Crystals that contain arsenic and their mean nearest-neighbour distance, maximum zone-centre phonon frequency without LO shift and minimum optical phonon frequency

For 16 crystals that contain arsenic, the mean nearest-neighbour distance, maximum zone-centre phonon frequency without LO shift and minimum optical phonon frequency were calculated with GFN1-xTB, using tblite 0.8.0, and the results are collected in the following table.

| crystal | structure | mean nearest-neighbour distance (Å) | max. phonon at Γ, no LO shift (cm⁻¹) | min. optical phonon at Γ (cm⁻¹) |
|---|---|---|---|---|
| Al2Ga4As3P3 | Cm | 2.42 | 391.9 | 56.5 |
| Ga3In2As5 | Imm2 | 2.47 | 256.0 | 19.6 |
| In4AsP3 | P3m1 | 2.59 | 346.4 | 28.9 |
| In7BAs8 | Pmm2 | 2.47 | 651.5 | -312.4 |
| AlGa4InAs6 | Cm | 2.47 | 314.2 | 26.6 |
| Ga2InBAs4 | Pm | 2.28 | 565.7 | -71.5 |
| Ga7As3P4 | R3m | 2.45 | 336.0 | 33.9 |
| Al3AsP2 | Pmm2 | 2.39 | 416.5 | 63.3 |
| Al7As2P3N2 | Cm | 2.21 | 491.3 | 60.3 |
| In4AsP3 | Pmm2 | 2.59 | 341.2 | 36.6 |
| Al5InAs5P | Cm | 2.40 | 411.3 | 18.7 |
| AlB7As8 | P-6m2 | 1.97 | 851.8 | -256.1 |
| In3BAs2P2 | Pmm2 | 2.31 | 640.8 | -250.2 |
| Al3Ga2As4P | Imm2 | 2.42 | 383.5 | 52.4 |
| Al4Ga2SbAs5 | P3m1 | 2.44 | 397.0 | -25.3 |
| GaIn3AsN3 | P3m1 | 2.22 | 449.9 | 23.1 |

The highest maximum zone-centre phonon frequency without LO shift is found for AlB7As8 and the lowest for Ga3In2As5. The maximum zone-centre phonon frequency without LO shift and the mean nearest-neighbour distance tend to move in opposite directions: where the maximum zone-centre phonon frequency without LO shift is higher, the mean nearest-neighbour distance is usually smaller. Not every pair follows this pattern. For In7BAs8 the maximum zone-centre phonon frequency without LO shift is 651.5 cm⁻¹ and for Al5InAs5P it is 411.3 cm⁻¹, so In7BAs8 has the higher maximum zone-centre phonon frequency without LO shift, yet the mean nearest-neighbour distance of In7BAs8, 2.47 Å, is larger than the 2.40 Å of Al5InAs5P. The 4 crystals that contain boron have a mean maximum zone-centre phonon frequency without LO shift of 677.5 cm⁻¹, while the others have one of 377.9 cm⁻¹.

Imaginary phonon frequencies are reported in the table as negative values. Any such value shows that the structure is not stable in this form.